For 13 crystals of space group P3m1, the elastic constant C44, elastic constant C11 and bulk modulus were calculated with PET-OMAD-S using UPET 0.3.1. The results are tabulated below. The mean atomic mass was added from the formula and did not come from the calculations.

| crystal | mean atomic mass (u) | C44 (GPa) | C11 (GPa) | bulk modulus (GPa) |
|---|---|---|---|---|
| Ta2W3C2N3 | 98 | 211 | 603 | 353.0 |
| AlW2N3 | 73 | 53 | 317 | 255.1 |
| TaSi5C6 | 33 | 47 | 412 | 208.7 |
| HfTi2SiC4 | 44 | 34 | 240 | 161.2 |
| Si2GeSnC2 | 45 | 59 | 198 | 120.6 |
| AlInP2 | 51 | 29 | 120 | 73.0 |
| AlIn4BP6 | 57 | 29 | 101 | 72.8 |
| SiGe7 | 67 | 37 | 128 | 68.0 |
| AlIn2SbP2 | 73 | 22 | 91 | 59.0 |
| CaAl2GaAs | 48 | 24 | 94 | 53.9 |
| GaIn3Sb4 | 113 | 17 | 70 | 42.3 |
| GaIn5Sb6 | 115 | 17 | 67 | 41.9 |
| SnPb3 | 185 | 9 | 45 | 31.3 |

The highest bulk modulus in the table was found for Ta2W3C2N3, at 353.0 GPa. The lowest bulk modulus was that of SnPb3, at 31.3 GPa. The table showed a tendency for the bulk modulus to be higher in crystals whose elastic constant C11 was higher. One case ran the other way: TaSi5C6, with the higher elastic constant C11 (412 GPa against 317 GPa for AlW2N3), had a bulk modulus of 208.7 GPa, lower than the 255.1 GPa of AlW2N3. For the 4 crystals that contain carbon, the mean bulk modulus came to 210.9 GPa. For the remaining crystals it came to 77.5 GPa.